Listed below are the effective hole mass and minimum direct gap of 12 crystals of space group P3m1. The numbers come from calculations with PBE as the method and VASP as the code. The mean atomic mass in the table is not a calculated result but follows directly from the formula.

```
crystal	hole mass (mₑ)	mean atomic mass (u)	minimum direct gap (eV)
La2LuScO6	2.22	59.37	3.673
ScAl3N4	1.38	22.74	3.024
La2LuAlO6	2.53	57.58	2.585
CdPbS2	0.79	95.93	1.887
LiYSeO	0.61	47.70	1.836
Pb3SeS2	0.62	127.45	1.331
YGaBN3	0.61	35.24	1.299
Pb2SeS	0.36	131.36	1.274
Al5GaAs6	0.21	54.51	1.167
ZnBeCdTe3	0.26	94.93	1.060
AlIn3P4	0.21	61.92	0.929
GaInB2N4	0.69	32.77	0.891
```

The largest minimum direct gap in this set belongs to La2LuScO6 (3.673 eV) and the smallest to GaInB2N4 (0.891 eV). The minimum direct gap and the effective hole mass move mostly in the same direction: a larger minimum direct gap usually goes with a larger effective hole mass.

Compare Pb2SeS with GaInB2N4: although Pb2SeS has the larger minimum direct gap, 1.274 eV as opposed to 0.891 eV, its effective hole mass (0.36 mₑ) is smaller than that of GaInB2N4 (0.69 mₑ). Splitting the table into the 3 crystals that contain oxygen and the rest gives mean minimum direct gap values of 2.698 eV and 1.429 eV.

These results say nothing about whether every crystal listed can be made. Some are known only from calculations.